Crystals of space group I-4m2: elastic constant C12, mean nearest-neighbour distance and elastic constant C13

Listed below are 16 crystals of space group I-4m2 with their elastic constant C12, mean nearest-neighbour distance and elastic constant C13, as obtained from MACE-MPA-0+D3(BJ) calculations in MACE 0.3.16.

```
crystal     C12 (GPa)  mean nearest-neighbour distance (Å)  C13 (GPa)
In5SbAs2P2       34.6                               2.6242         51
ZrHfTiSiO8       82.8                               1.7928        141
Si4SnC5          31.0                               1.9202        156
Pb2CO2           69.7                               2.1892         61
In3AsP2          36.6                               2.5792         58
LaTaSi2O8        60.9                               1.7490        127
In5AsP4          37.2                               2.5728         59
ScNbSi2O8        78.8                               1.7122        144
YNbSi2O8         66.7                               1.7312        129
AlGa4P5          41.9                               2.3565         69
LaTaSiGeO8       73.9                               1.7940        138
ZrGeO4          111.5                               1.9428        135
NbAlSi2O8       243.8                               1.6913        166
Mg2Zn3O5         73.8                               1.9791        117
LaNbSi2O8        50.1                               1.7517        128
ScTaSi2O8        83.5                               1.7100        137
```

Among the listed crystals, the elastic constant C13 of NbAlSi2O8 is highest and that of In5SbAs2P2 is lowest, with 166 GPa and 51 GPa respectively. In general, a larger mean nearest-neighbour distance goes with a lower elastic constant C13 in this table, although the relation does not hold for every pair.

Against this tendency, the elastic constant C13 of Si4SnC5 (156 GPa) is higher than that of YNbSi2O8 (129 GPa), even though the mean nearest-neighbour distance of Si4SnC5 (1.9202 Å) is larger than that of YNbSi2O8 (1.7312 Å). A further exception is found for LaTaSiGeO8 and LaTaSi2O8: the mean nearest-neighbour distance of LaTaSiGeO8 is larger (1.7940 Å against 1.7490 Å), yet its elastic constant C13 is higher (138 GPa against 127 GPa). The 4 crystals that contain phosphorus have a mean elastic constant C13 of 59 GPa, the remaining ones a mean of 132 GPa.